For 18 crystals that contain silver, the net spin moment per atom, Fermi velocity and degree of spin polarisation near the Fermi level were calculated with r2SCAN. The calculations were run in VASP 6.6.1, and the results are collected in the table. All structures had been relaxed beforehand, with PBE.

```
crystal    structure  net moment per atom (μB)  mean Fermi velocity (×10⁵ m/s)  degree of spin polarisation (%)
AgRuSO           R3m                     0.254                           2.557                             89.8
CoAg2Sn      Heusler                     0.460                           2.055                             82.4
CoAg2Ru      Heusler                     0.957                           3.156                             71.7
Co2NiAg         Pmm2                     1.113                           2.956                             68.7
FeAg            R-3m                     1.491                           4.189                             67.0
Co3Ag         I4/mmm                     1.442                           3.905                             65.8
Co3Ag     Cu3Au type                     1.457                           3.695                             65.7
NiAgAuPd          Cm                     0.222                           3.763                             57.7
Co2AgRh         P3m1                     1.080                           4.005                             50.9
CoAg         WC type                     0.906                           5.658                             46.9
Co2AgIr         P3m1                     1.086                           3.718                             42.7
AlNi2Ag         P3m1                     0.271                           3.331                             41.6
CoCuAg2        P-6m2                     0.503                           6.510                             37.5
CoCuAgSn       F-43m                     0.427                           7.802                             18.9
FeAgSO           R3m                     0.947                           2.582                             12.6
AlCoAg           R3m                     0.462                           6.583                              4.4
MnAl2Ag       P4/mmm                     0.684                           5.858                              0.6
AlCoAg          P3m1                     0.492                           5.652                              0.5
```

Crystals with a higher Fermi velocity tend to have a lower degree of spin polarisation near the Fermi level. An exception is found for FeAg and FeAgSO: the Fermi velocity of FeAg is higher (4.189 ×10⁵ m/s against 2.582 ×10⁵ m/s), yet its degree of spin polarisation near the Fermi level is higher (67.0 % against 12.6 %). CoAg and AlCoAg (P3m1) have nearly the same Fermi velocity (5.658 ×10⁵ m/s and 5.652 ×10⁵ m/s) but clearly different degree of spin polarisation near the Fermi level values (46.9 % and 0.5 %). Of all crystals in the table, CoAg2Sn has the lowest Fermi velocity (2.055 ×10⁵ m/s) and CoCuAgSn the highest (7.802 ×10⁵ m/s).